### Table of Young's modulus, density and maximum atomic spin moment: crystals of space group Cmmm

The table lists the Young's modulus, density and maximum atomic spin moment of 8 crystals of space group Cmmm, calculated with PBEsol in the unnamed plane-wave code.

| crystal | Young's modulus (GPa) | density (g/cm³) | max. spin moment of an atom (μB) |
|---|---|---|---|
| SrEu | 21.05 | 4.425 | 7.114 |
| VPO4 | 380.43 | 4.703 | 1.064 |
| FeTeO4 | 193.45 | 5.979 | 3.537 |
| CrIn2TeO8 | 199.02 | 6.329 | 1.711 |
| InMoO4 | 211.57 | 6.338 | 0.592 |
| Al3FeNi4 | 164.79 | 6.691 | 2.594 |
| VIrO4 | 248.79 | 8.401 | 0.575 |
| Mn3Cd2Re3Ge4 | 194.09 | 10.187 | 2.807 |

The Young's modulus mostly falls as the maximum atomic spin moment rises: a larger maximum atomic spin moment tends to come with a lower Young's modulus. The trend fails for VPO4 against InMoO4. With the larger maximum atomic spin moment (1.064 μB against 0.592 μB), VPO4 has the higher Young's modulus (380.43 GPa against 211.57 GPa). Mean Young's modulus: 246.65 GPa for the 5 crystals that contain oxygen, 126.64 GPa for the rest.